Below are density of states near the Fermi level and bulk modulus for 7 crystals of space group Pm-3m that contain carbon, as obtained from calculations with LDA in GPAW 26.7.0. Mean atomic mass is given for reference and is fixed by the formula of each crystal.

| crystal | DOS within 0.2 eV of the Fermi level (states/eV per atom) | bulk modulus (GPa) | mean atomic mass (u) |
|---|---|---|---|
| Sc3InC | 0.2 | 113.6 | 52.34 |
| ScCd3C | 0.4 | 79.4 | 78.84 |
| ScHg3C | 0.6 | 82.3 | 131.75 |
| Ti3InC | 0.7 | 171.8 | 54.09 |
| ScAg3C | 0.8 | 139.2 | 76.12 |
| HfAg3C | 0.9 | 161.4 | 102.82 |
| Ta3InC | 1.3 | 224.0 | 133.94 |

The data show a tendency for bulk modulus to increase with density of states near the Fermi level: entries with a higher density of states near the Fermi level mostly have a higher bulk modulus. The tendency does not hold for ScCd3C compared with Sc3InC. With density of states near the Fermi level values of 0.4 states/eV per atom and 0.2 states/eV per atom, their bulk moduli are 79.4 GPa and 113.6 GPa, so the bulk modulus of ScCd3C is lower. Of the crystals listed, 4 contain scandium. Their mean bulk modulus is 103.6 GPa, against 185.7 GPa for the others.